Calculated volume per atom and density of crystals of space group P-4m2 that contain tin

We report here the volume per atom and density of 9 crystals of space group P-4m2 that contain tin, as calculated at the WC level in SIESTA 5.4.2. The mean atomic mass given in the table is derived from the composition alone and is not a result of the calculations.

```
crystal	volume per atom (Å³)	density (g/cm³)	mean atomic mass (u)
Si3Sn	23.62	3.57	50.7
Si2GeSn	24.55	4.19	61.9
SiSnC2	13.13	5.40	42.7
LiTlSnSb2	34.11	5.58	114.7
LiAgSnSb2	27.59	5.74	95.4
SiGeSn2C4	13.63	5.88	48.3
GeSnC2	14.16	6.32	53.8
LiHgSnSb2	29.91	6.33	114.0
Ni3Ag3Sn2	15.44	9.91	92.1
```

A higher mean atomic mass is, on the whole, accompanied by a larger volume per atom. GeSnC2 and Si3Sn depart from this pattern: with 53.8 u against 50.7 u, GeSnC2 has the higher mean atomic mass, yet its volume per atom of 14.16 Å³ is smaller than the 23.62 Å³ found for Si3Sn. At 34.11 Å³, the volume per atom of LiTlSnSb2 is the largest in the set. The smallest value, 13.13 Å³, belongs to SiSnC2. The 3 crystals that contain antimony have a mean volume per atom of 30.54 Å³, compared with 17.42 Å³ for the remainder.